### Calculated mean nearest-neighbour distance and density of states near the Fermi level for films with (110) faces

For 13 films with (110) faces we calculated the mean nearest-neighbour distance and density of states near the Fermi level with PBEsol in Quantum ESPRESSO, and the results are gathered in the table below.

```
crystal        crystal structure                    film  mean nearest-neighbour distance (Å)  DOS within 0.2 eV of the Fermi level (states/eV per atom)
Au(110)                      bcc                   6.9 Å                                 2.80                                                       0.30
ZnCdPt2(110)                   –  8 Å, Cd at the surface                                 2.64                                                       0.36
W6C5(110)                   C2/m                  13.1 Å                                 2.07                                                       0.39
Ti3Nb2N5(110)             I4/mmm                   8.6 Å                                 2.07                                                       0.42
MnPd(110)              CsCl type                   8.7 Å                                 2.62                                                       0.56
NbC(110)             zinc blende                   5.1 Å                                 2.02                                                       0.57
Ni3Sn4(110)                 C2/m                  11.4 Å                                 2.53                                                       0.60
TiSi(110)              rock salt                   8.9 Å                                 2.49                                                       0.69
AlRu(110)              CsCl type                   8.4 Å                                 2.56                                                       0.87
Al2RhRu(110)              P4/mmm                   4.2 Å                                 2.54                                                       1.01
Ru(110)                      fcc                   8.0 Å                                 2.54                                                       1.20
ZnRu2Ge(110)              P4/mmm                   8.4 Å                                 2.53                                                       1.22
PdPt(110)                 P4/mmm                   5.8 Å                                 2.70                                                       1.90
```

We could not find any clear connection between the density of states near the Fermi level and the mean nearest-neighbour distance in these crystals. A similar density of states near the Fermi level does not guarantee a similar mean nearest-neighbour distance, as MnPd(110) and NbC(110) show. Their density of states near the Fermi level values are 0.56 states/eV per atom and 0.57 states/eV per atom, but their mean nearest-neighbour distance values are 2.62 Å and 2.02 Å.